We report the defect formation energy and gap between filled and empty levels of 9 point defects in crystals that contain magnesium. Every value results from a calculation with LDA in GPAW.

```
crystal    crystal structure                                                                 defect  defect formation energy (eV)  gap between filled and empty levels (eV)
Mg3MnTe4               P-4m2                                       H interstitial, cell of 33 atoms                           0.2                                      0.96
MgCdS2                  P3m1                                       S interstitial, cell of 37 atoms                           1.2                                      1.53
MgHgSe2                   Cm  Hg vacancy, +2% biaxial strain in the (10-10) plane, cell of 35 atoms                           2.6                                      0.00
MgCdTe2                 P3m1                                           Mg vacancy, cell of 35 atoms                           3.8                                      0.00
MgSn2O4                 Imma                                           Mg vacancy, cell of 27 atoms                           4.2                                      0.00
MgZnSn2O6                 R3                      Zn-on-Sn antisite (site 2 of 2), cell of 40 atoms                           4.6                                      0.00
Mg3Zn5O8                Amm2                             Zn vacancy (site 3 of 3), cell of 31 atoms                           6.2                                      0.00
Mg3Zn2O5                C2/m                    O vacancy (next to 5 Mg and 1 Zn), cell of 29 atoms                           6.6                                      2.37
MgSiO3                  Pnma                                           Mg vacancy, cell of 39 atoms                           8.8                                      0.00
```

- With 8.8 eV, the Mg vacancy in MgSiO3 reaches the highest defect formation energy of the set. The H interstitial in Mg3MnTe4 marks the other end with 0.2 eV.
- The entries do not reveal a consistent dependence of the defect formation energy on the gap between filled and empty levels.
- Averaged over the 5 crystals that contain oxygen, the defect formation energy is 6.1 eV. The other crystals give a mean of 1.9 eV.